We consider 7 point defects in crystals that contain mercury. Their maximum shift of a host atom and gap between filled and empty levels were computed in VASP at the PBEsol level and are listed below.

```
crystal      crystal structure                                      defect  max. shift of a host atom (Å)  gap between filled and empty levels (eV)
Hg4Te3Se                 P-43m         Se-on-Te antisite, cell of 32 atoms                           0.12                                       0.0
Ga2HgSe4                   I-4  Ga vacancy (site 2 of 2), cell of 34 atoms                           0.82                                       0.0
Zn2CdHgS4                  R3m          S-on-Hg antisite, cell of 32 atoms                           0.72                                       0.6
ZnCd2Hg3Te6               P3m1  Hg vacancy (site 3 of 3), cell of 35 atoms                           0.36                                       0.0
Zn3Hg3Te5Se               P3m1            H interstitial, cell of 37 atoms                           1.39                                       0.0
CdHgTeSe                  P3m1                Te vacancy, cell of 35 atoms                           0.83                                       0.4
Cd3HgTe3S                 P3m1          S-on-Hg antisite, cell of 32 atoms                           0.27                                       0.2
```

Of all entries, the H interstitial in Zn3Hg3Te5Se has the largest maximum shift of a host atom (1.39 Å). At the other end stands the Se-on-Te antisite in Hg4Te3Se, with 0.12 Å. For these crystals, the maximum shift of a host atom and the gap between filled and empty levels appear to be unrelated. Take the Ga vacancy in Ga2HgSe4, with a maximum shift of a host atom of 0.82 Å, and the Te vacancy in CdHgTeSe, with 0.83 Å. The two are close. The gap between filled and empty levels, at 0.0 eV and 0.4 eV, is not.